Here I collect 6 crystals that contain sodium together with their refractive index and Young's modulus. All values come from my own PBE calculations in Quantum ESPRESSO.

```
crystal	structure	long-wavelength refractive index	Young's modulus (GPa)
NaSiGeN3	Cm	2.15	238
NaLi3H4	Pmmm	1.96	70
Na4HI3	Pm-3m	1.82	22
Na3LiH4	Pm-3m	1.81	51
NaH	rock salt	1.77	46
KNaH2S2	Pm	1.73	15
```

If we sort the table by Young's modulus, KNaH2S2 comes at one end with 15 GPa and NaSiGeN3 at the other with 238 GPa. As a rough rule, the higher the Young's modulus, the higher the refractive index, with some exceptions. Compare Na3LiH4 and Na4HI3. The Young's modulus is 51 GPa for Na3LiH4 and 22 GPa for Na4HI3, the refractive index 1.81 and 1.82. Here the crystal with the higher Young's modulus has the lower refractive index, contrary to the trend.